Calculated values, PBE0 in VASP 6.6.1: minimum direct gaps for 15 crystals with the wurtzite structure, one row per crystal. All geometries come from an earlier relaxation with PBE. Mean atomic masses follow from the formulas alone.

```
crystal  mean atomic mass (u)  minimum direct gap (eV)
BN                         12                   10.649
CdS                        72                    2.830
AlN                        20                    6.138
GeC                        42                    4.522
ZnSe                       72                    2.968
MgTe                       76                    3.812
MgS                        28                    5.154
InSb                      118                    0.662
BeO                        13                   10.075
BeSe                       44                    5.663
InP                        73                    1.918
BeTe                       68                    4.164
HgS                       116                    1.091
ZnS                        49                    3.993
SnC                        65                    2.297
```

Of all rows, BN shows the largest minimum direct gap, at 10.649 eV. The smallest minimum direct gap belongs to InSb, at 0.662 eV. Crystals with a larger minimum direct gap mostly have a lower mean atomic mass, though not in every case. One exception is MgTe: its minimum direct gap is larger than that of SnC (3.812 eV against 2.297 eV), yet its mean atomic mass is higher (76 u against 65 u). Averaged over the 3 crystals that contain beryllium, the minimum direct gap is 6.634 eV. For the rest it is 3.836 eV.